Listed here are 10 point defects in crystals that contain phosphorus with their distance to the site's neighbours and maximum atomic spin moment. All values were calculated with PBEsol in the unnamed code.

\begin{tabular}{lrrrr}
\hline
crystal & crystal structure & defect & mean distance to neighbours (Å) & max. spin moment of an atom (μB) \\
\hline
Mg2PN3 & Cmc2\_1 & Mn-doped, cell of 48 atoms & 2.099 & 3.9 \\
Ag5PS4Cl2 & Amm2 & Br-doped, cell of 36 atoms & 2.677 & 0.2 \\
Al4SbP3 & R3m & Fe-doped, cell of 32 atoms & 2.323 & 2.9 \\
NaLiAsPN4 & I-4 & O-doped, cell of 32 atoms & 1.758 & 0.1 \\
Cr2WP3 & P-6m2 & Fe-doped, cell of 24 atoms & 2.291 & 1.2 \\
GaP & zinc blende & 6.25\% Se & 2.578 & 0.2 \\
Al6GaP7 & Cm & Ti-doped, cell of 42 atoms & 2.408 & 0.6 \\
Al2GaAsP2 & I-4m2 & 10\% Pb & 2.704 & 0.1 \\
MnNiP & P-62m & 16.7\% Pt & 2.352 & 2.2 \\
YPO4 & I4\_1/amd & F-doped, cell of 36 atoms & 2.130 & 0.1 \\
\hline
\end{tabular}

At 2.704 Å, the distance to the site's neighbours of Al2GaAsP2 with 10% Pb is the largest in the table, while O-doped NaLiAsPN4 has the smallest, 1.758 Å. Between maximum atomic spin moment and distance to the site's neighbours, the table shows no evident trend.